The density, maximum zone-centre phonon frequency without LO shift and lattice parameter a given here for 14 crystals of the CsCl type are computed values. They come from CHGNet 0.3.0 calculations carried out with the chgnet package.

\begin{tabular}{lrrr}
\hline
crystal & density (g/cm³) & max. phonon at Γ, no LO shift (cm⁻¹) & a (Å) \\
\hline
TaRu & 14.6 & 39.79 & 3.1784 \\
LuAu & 14.0 & 45.82 & 3.5334 \\
HfPb & 13.6 & 73.67 & 3.6113 \\
InRh & 10.6 & 94.42 & 3.2458 \\
FeRh & 9.7 & 105.13 & 3.0071 \\
ErZn & 8.7 & 94.44 & 3.5358 \\
FeCo & 8.4 & 192.72 & 2.8346 \\
AlRu & 7.9 & 164.30 & 2.9987 \\
MnNi & 7.6 & 129.83 & 2.9158 \\
CsAu & 6.4 & 26.18 & 4.4111 \\
BeNi & 6.4 & 262.39 & 2.6023 \\
RbAu & 6.3 & 50.82 & 4.2074 \\
AlFe & 5.8 & 259.98 & 2.8705 \\
MgSc & 2.5 & 137.47 & 3.5789 \\
\hline
\end{tabular}

Of all crystals listed, BeNi has the highest maximum zone-centre phonon frequency without LO shift (262.39 cm⁻¹). CsAu has the lowest maximum zone-centre phonon frequency without LO shift (26.18 cm⁻¹). In this table, the lattice parameter a mostly falls as the maximum zone-centre phonon frequency without LO shift rises. A few crystals may depart from this. The trend does not hold for MgSc and TaRu. MgSc has a higher maximum zone-centre phonon frequency without LO shift than TaRu (137.47 cm⁻¹ and 39.79 cm⁻¹). Its lattice parameter a of 3.5789 Å is still larger than the 3.1784 Å of TaRu. The tendency also fails for HfPb compared with LuAu. The maximum zone-centre phonon frequency without LO shift is 73.67 cm⁻¹ for HfPb and 45.82 cm⁻¹ for LuAu, so HfPb has the higher maximum zone-centre phonon frequency without LO shift. The lattice parameter a is 3.6113 Å for HfPb and 3.5334 Å for LuAu, so that of HfPb is larger. Averaged over the 3 crystals that contain gold, the maximum zone-centre phonon frequency without LO shift is 40.94 cm⁻¹. Averaged over the rest, it is 141.29 cm⁻¹.